Below are 15 crystals that contain cobalt. Their mean nearest-neighbour distance and formation energy were calculated with PBE. The program was VASP. The mean atomic mass comes from the formula alone. No calculation was needed for it.

<table>
<tr><th>crystal</th><th>mean nearest-neighbour distance (Å)</th><th>formation energy (eV/atom)</th><th>mean atomic mass (u)</th></tr>
<tr><td>CoAg3 (Cu3Au type)</td><td>2.8569</td><td>0.3548</td><td>95.6</td></tr>
<tr><td>Ba2Mg3Zr2Co2 (P2/m)</td><td>2.8335</td><td>0.1015</td><td>72.0</td></tr>
<tr><td>Ta2NbCo9 (P-3m1)</td><td>2.5669</td><td>−0.2158</td><td>82.1</td></tr>
<tr><td>Al3In3Co2Au2 (Pm)</td><td>2.5575</td><td>−0.1970</td><td>93.7</td></tr>
<tr><td>Al6CoRh5 (Cmmm)</td><td>2.5556</td><td>−0.9908</td><td>61.3</td></tr>
<tr><td>Zr4CoPt3Si4 (Pm)</td><td>2.5437</td><td>−1.0948</td><td>93.5</td></tr>
<tr><td>CoRhBiAs (P3m1)</td><td>2.5340</td><td>−0.0733</td><td>111.4</td></tr>
<tr><td>TiTaAl2Co4 (P4/mmm)</td><td>2.5050</td><td>−0.4588</td><td>64.8</td></tr>
<tr><td>Co5Rh (Pmm2)</td><td>2.4872</td><td>0.0295</td><td>66.3</td></tr>
<tr><td>Co4Ni3Cu (P-4m2)</td><td>2.4762</td><td>0.0474</td><td>59.4</td></tr>
<tr><td>CoNiP2 (Pmma)</td><td>2.2985</td><td>−0.4509</td><td>44.9</td></tr>
<tr><td>CoNiSi2 (Pmn2_1)</td><td>2.2783</td><td>−0.5312</td><td>43.4</td></tr>
<tr><td>LiMgCo12P8 (P-6m2)</td><td>2.2684</td><td>−0.6559</td><td>44.8</td></tr>
<tr><td>Co4C (Pm-3m)</td><td>2.0184</td><td>0.1897</td><td>49.5</td></tr>
<tr><td>CoPO3 (P4mm)</td><td>1.8654</td><td>−0.5339</td><td>27.6</td></tr>
</table>

The mean nearest-neighbour distance ranges from 1.8654 Å for CoPO3 to 2.8569 Å for CoAg3. The mean atomic mass and the mean nearest-neighbour distance tend to rise together. There may be exceptions. Compare CoRhBiAs with Ba2Mg3Zr2Co2. CoRhBiAs has a mean atomic mass of 111.4 u, Ba2Mg3Zr2Co2 one of 72.0 u. Still, CoRhBiAs has a smaller mean nearest-neighbour distance, with 2.5340 Å against 2.8335 Å. Not every crystal here has been made. These calculations cannot tell which ones can be. Some are known only from calculations.